Computed lattice parameter a and formation energy of crystals of space group P3m1

This page collects the lattice parameter a and formation energy of 10 crystals of space group P3m1, as calculated with PBE+D3(BJ) in GPAW.

\begin{tabular}{lrr}
\hline
crystal & a (Å) & formation energy (eV/atom) \\
\hline
Sn2Te3Se & 4.02 & -0.093 \\
In3SbAs2 & 4.41 & -0.119 \\
AgAuIBr & 4.32 & -0.197 \\
Bi7AsS4 & 4.03 & -0.205 \\
GaInAs2 & 4.16 & -0.207 \\
TaReSe2S2 & 3.32 & -0.642 \\
Hf2VTe3Se3 & 3.70 & -0.847 \\
HfSbCl & 3.26 & -0.889 \\
Ta4Se7O & 3.36 & -0.938 \\
TaNb3S8 & 3.30 & -1.189 \\
\hline
\end{tabular}

In3SbAs2 has the largest lattice parameter a in the table, at 4.41 Å, while HfSbCl has the smallest lattice parameter a, at 3.26 Å. Crystals with a larger lattice parameter a mostly show a higher formation energy as well, with some exceptions.

This does not hold for AgAuIBr and Sn2Te3Se. The lattice parameter a of AgAuIBr is larger (4.32 Å against 4.02 Å), but its formation energy of -0.197 eV/atom is lower than the -0.093 eV/atom of Sn2Te3Se. TaReSe2S2 and TaNb3S8 have almost the same lattice parameter a (3.32 Å and 3.30 Å), but their formation energy differs clearly: -0.642 eV/atom against -1.189 eV/atom.